## Calculated refractive index and formation energy for crystals that contain yttrium

For 10 crystals that contain yttrium, the refractive index and formation energy were computed at the PBEsol level with Quantum ESPRESSO 7.5. The values are given in the table. The mean atomic mass in the table was obtained directly from the formula and not from the calculations.

```
crystal           mean atomic mass (u)  long-wavelength refractive index  formation energy (eV/atom)
YScF6 (Fm-3m)                     31.0                             1.449                       −4.09
YScGaN3 (P3m1)                    40.9                             3.127                       −1.30
YScAlInN4 (Cm)                    41.5                             2.977                       −1.17
Y2O3 (R-3c)                       45.2                             2.053                       −3.63
YScIn2N4 (Pmm2)                   52.4                             3.049                       −0.90
LaYCl6 (P-6)                      55.1                             1.992                       −2.44
LaYO3 (P3m1)                      55.2                             2.169                       −3.53
Ba2YNbO6 (Fm-3m)                  55.2                             2.209                       −3.20
Y2InN3 (P-3m1)                    55.8                             3.022                       −1.22
YInN2 (P-4m2)                     57.9                             2.696                       −0.77
```

The highest refractive index in the table was found for YScGaN3, at 3.127, and the lowest for YScF6, at 1.449. A higher formation energy was, as a rule, accompanied by a higher refractive index. The tendency did not hold for YInN2 compared with YScGaN3: with a higher formation energy (−0.77 eV/atom against −1.30 eV/atom), YInN2 had a lower refractive index, 2.696 against 3.127. LaYCl6 and LaYO3 also departed from the trend. Although the formation energy of LaYCl6 (−2.44 eV/atom) was higher than that of LaYO3 (−3.53 eV/atom), the refractive index of LaYCl6 was lower, at 1.992 compared with 2.169. The mean refractive index was 2.974 among the 5 crystals that contain nitrogen and 1.974 among the others.